### Computed maximum gap near the Fermi level, maximum shift of a host atom, outward shift of the neighbours and defect formation energy for a set of point defects in crystals that contain oxygen

Here we look at 7 point defects in crystals that contain oxygen. For each of them the table gives the maximum gap near the Fermi level, maximum shift of a host atom, outward shift of the neighbours and defect formation energy, calculated with PBE in the unnamed code.

| crystal | crystal structure | defect | max. gap near the Fermi level (eV) | max. shift of a host atom (Å) | mean outward shift of neighbours (Å) | defect formation energy (eV) |
|---|---|---|---|---|---|---|
| WO3 | P4/nmm | O vacancy (next to 1 W), cell of 31 atoms | 0.808 | 0.44 | 0.4 | 1.0 |
| HfTiGe2O8 | Immm | O vacancy (next to 1 Ge, 1 Hf and 1 Ti), cell of 35 atoms | 1.293 | 0.65 | -0.1 | 4.4 |
| LiInSnO4 | Pmc2_1 | Li vacancy, cell of 27 atoms | 1.658 | 0.21 | 0.1 | 4.7 |
| AlGa3O6 | Cm | Ga vacancy (site 2 of 3), cell of 39 atoms | 2.078 | 0.17 | 0.1 | 8.9 |
| ZrO2 | P2_1/c | O vacancy (4-fold site), cell of 23 atoms | 2.246 | 0.07 | 0.0 | 5.9 |
| LiTaO3 | R3c | O vacancy, cell of 39 atoms | 2.981 | 0.12 | 0.0 | 6.4 |
| SiO2 | Imma | O vacancy (site 1 of 3), cell of 35 atoms | 5.191 | 0.35 | -0.4 | 5.2 |

The maximum gap near the Fermi level of the O vacancy in SiO2, 5.191 eV, is the largest in the table, while that of the O vacancy in WO3, 0.808 eV, is the smallest. If we compare the defect formation energy with the maximum gap near the Fermi level, we see a general tendency for a higher defect formation energy to come with a larger maximum gap near the Fermi level. The tendency is not without exceptions. Compare the Ga vacancy in AlGa3O6 with the O vacancy in SiO2: the defect formation energy of the Ga vacancy in AlGa3O6, 8.9 eV, is higher than the 5.2 eV of the O vacancy in SiO2, and yet the maximum gap near the Fermi level of the Ga vacancy in AlGa3O6, 2.078 eV, is smaller than that of the O vacancy in SiO2, 5.191 eV. The defect energies are for neutral defects, with atoms taken from or returned to the pure elements.